Calculations with SevenNet-l3i5, carried out in SevenNet, give the distance to the site's neighbours and change in volume per atom of the 8 point defects in crystals that contain carbon listed below.

```
crystal	crystal structure	defect	mean distance to neighbours (Å)	change in volume (%)
Zr2SnC	P6_3/mmc	Si-doped, cell of 32 atoms	2.5292	2.845
Ti4WC5	R-3m	20% S	2.5082	8.814
Ti2Ta2NbC5	R3m	6.67% B	2.2901	0.423
HfC	rock salt	6.25% W	2.2473	-1.048
Si3Ge2C	Imm2	6.67% Ga, +1.6% biaxial strain in the (001) plane	2.2461	-0.278
SiSnC2	P3m1	Pb-doped, cell of 48 atoms	2.2250	0.596
Ti6CN5	P2/m	8.33% V	2.1124	-0.778
TaNbC	P3m1	Cr-doped, cell of 27 atoms	2.1107	-1.332
```

A tendency can be seen for the change in volume per atom to be larger in crystals whose distance to the site's neighbours is larger. Against this trend, HfC with 6.25% W has a larger distance to the site's neighbours than Pb-doped SiSnC2 (2.2473 Å and 2.2250 Å), but a change in volume per atom that is smaller, -1.048 % as opposed to 0.596 %.